# Calculated distance to the site's neighbours, substitution energy and density of states near the Fermi level of copper-doped crystals

Calculated distance to the site's neighbours, substitution energy and density of states near the Fermi level for 14 copper-doped crystals. Method: PBE. Code: VASP.

| crystal | crystal structure | defect | mean distance to neighbours (Å) | substitution energy (eV) | DOS within 0.4 eV of the Fermi level (states/eV per atom) |
|---|---|---|---|---|---|
| ZnAl3 | Cu3Au type | Cu-doped, cell of 32 atoms | 2.79 | -0.1 | 0.40 |
| Mg3Au | P6_3/mmc | Cu-doped, −0.8% biaxial strain in the (0001) plane, cell of 32 atoms | 2.85 | 0.0 | 0.32 |
| Ni | fcc | Cu-doped, cell of 27 atoms | 2.50 | 0.2 | 1.52 |
| PdSe2 | Pa-3 | Cu-doped, cell of 24 atoms | 2.62 | 0.5 | 0.57 |
| SrCo2As2 | I4/mmm | Cu-doped, cell of 25 atoms | 2.42 | 0.6 | 0.75 |
| NiSbS | P2_13 | Cu-doped, cell of 24 atoms | 2.55 | 0.7 | 0.42 |
| Fe | I4/mmm | Cu-doped, cell of 32 atoms | 2.52 | 0.7 | 1.30 |
| Al4Ni3Pt | P4/mmm | Cu-doped, cell of 32 atoms | 2.56 | 0.8 | 0.38 |
| Co2NiSiGe | P-6m2 | Cu-doped, +1.5% biaxial strain in the (0001) plane, cell of 30 atoms | 2.45 | 0.8 | 0.88 |
| Al2NiRu | P4/mmm | Cu-doped, cell of 32 atoms | 2.74 | 1.0 | 0.37 |
| CoNi2RuSi8 | Cmmm | Cu-doped, cell of 24 atoms | 2.42 | 1.4 | 0.25 |
| CoSi2 | fluorite | Cu-doped, cell of 24 atoms | 2.40 | 1.5 | 0.29 |
| NiMoSi | half-Heusler | Cu-doped, cell of 24 atoms | 2.46 | 1.5 | 1.00 |
| CoNi3Si8 | P4/mmm | Cu-doped, cell of 48 atoms | 2.40 | 1.9 | 0.26 |

Trend: higher substitution energy, smaller distance to the site's neighbours. It holds for most rows, not all. Cu-doped Al2NiRu and Cu-doped Ni go against this. Substitution energy: 1.0 eV for Cu-doped Al2NiRu, 0.2 eV for Cu-doped Ni. Distance to the site's neighbours: 2.74 Å for Cu-doped Al2NiRu, 2.50 Å for Cu-doped Ni. So Cu-doped Al2NiRu has the higher substitution energy but the larger distance to the site's neighbours. The defects are neutral. Their energies are for atoms exchanged with the pure elements.